Table 1 gives calculated values of density, formation energy, density of states near the Fermi level and mean nearest-neighbour distance for 10 crystals of space group P6_3/mmc. The calculations used r2SCAN and were run in VASP 6.6.1.

| crystal | density (g/cm³) | formation energy (eV/atom) | DOS within 0.2 eV of the Fermi level (states/eV per atom) | mean nearest-neighbour distance (Å) |
|---|---|---|---|---|
| VPbS2 | 6.6 | −0.88 | 0.4 | 2.5042 |
| Zr2AlC | 5.3 | −0.78 | 0.3 | 2.4862 |
| Hf2PbC | 13.4 | −0.77 | 0.4 | 2.4914 |
| Al3Rh | 5.0 | −0.70 | 0.2 | 2.5004 |
| LiAuSn | 9.2 | −0.45 | 0.3 | 2.8213 |
| CoPtSi | 12.7 | −0.32 | 0.5 | 2.4098 |
| Ir2Si | 16.7 | −0.31 | 0.5 | 2.5123 |
| Li2InPb | 5.6 | −0.19 | 0.4 | 2.8833 |
| KSnP | 3.3 | −0.12 | 0.5 | 3.0142 |
| Au2Bi | 15.2 | 0.17 | 0.3 | 2.8730 |

Where the mean nearest-neighbour distance is larger, the formation energy is usually higher as well. The trend does not hold for VPbS2 relative to CoPtSi. The mean nearest-neighbour distance is larger for VPbS2 (2.5042 Å) than for CoPtSi (2.4098 Å). The formation energy of VPbS2 (−0.88 eV/atom) is nonetheless lower than that of CoPtSi (−0.32 eV/atom). With 2.5042 Å and 2.5123 Å, the mean nearest-neighbour distances of VPbS2 and Ir2Si are close. Their formation energies of −0.88 eV/atom and −0.31 eV/atom are not. Au2Bi shows the highest formation energy in the table, with 0.17 eV/atom. VPbS2 lies at the other end, with −0.88 eV/atom.